For 9 crystals of space group P3m1 that contain sulfur, the table gives the density, minimum optical phonon frequency, shear modulus and elastic constant C13 as calculated with PBEsol in the unnamed plane-wave code.

| crystal | density (g/cm³) | min. optical phonon at Γ (cm⁻¹) | shear modulus (GPa) | C13 (GPa) |
|---|---|---|---|---|
| Hg3TeS2 | 7.78 | 16.2 | 13.55 | 36.8 |
| Mg6TeSeS4 | 2.69 | 27.6 | 15.89 | 35.3 |
| Cd6SeS5 | 5.01 | 24.0 | 16.87 | 43.6 |
| Zn2Cd2TeSe2S | 5.45 | 27.5 | 19.00 | 37.0 |
| Mg2Zn2TeS3 | 3.64 | 35.2 | 19.92 | 38.2 |
| Zn5CdTe5S | 5.61 | 23.4 | 21.06 | 30.6 |
| Zn6Te3Se2S | 5.44 | 27.4 | 25.62 | 33.4 |
| Zn4Te2SeS | 5.37 | 34.6 | 26.22 | 34.8 |
| Zn3TeS2 | 4.89 | 44.2 | 29.69 | 38.3 |

As a tendency, the density is lower in those crystals whose minimum optical phonon frequency is higher. Compare Zn2Cd2TeSe2S and Cd6SeS5: the first has the higher minimum optical phonon frequency, 27.5 cm⁻¹ against 24.0 cm⁻¹, but its density is higher, 5.45 g/cm³ against 5.01 g/cm³. For Mg6TeSeS4 and Zn6Te3Se2S, the minimum optical phonon frequency is almost the same (27.6 cm⁻¹ and 27.4 cm⁻¹), while the density is 2.69 g/cm³ for the first and 5.44 g/cm³ for the second.

Not all of the crystals considered here are known to be obtainable, since calculations of this kind cannot decide the question, and some exist only on paper.